**Band gap, lattice parameter a and minimum optical phonon frequency for crystals of space group P3m1 that contain selenium**

Here we look at 6 crystals of space group P3m1 that contain selenium. Their band gap, lattice parameter a and minimum optical phonon frequency were calculated with AM05, using SIESTA 5.4.2, and are collected in the table.

```
crystal      band gap (eV)  a (Å)  min. optical phonon at Γ (cm⁻¹)
ZnCd3Te2Se2           0.20  4.401                            23.32
Hg2TeSe               0.00  4.543                            16.66
Hg4Se3S               0.00  4.344                            19.38
Zn6Se5S               1.62  3.966                            33.53
MgCd3Te2Se2           0.61  4.471                            25.45
Pb2TeSe               1.03  5.343                            28.93
```

Crystals with a higher minimum optical phonon frequency mostly have a larger band gap as well.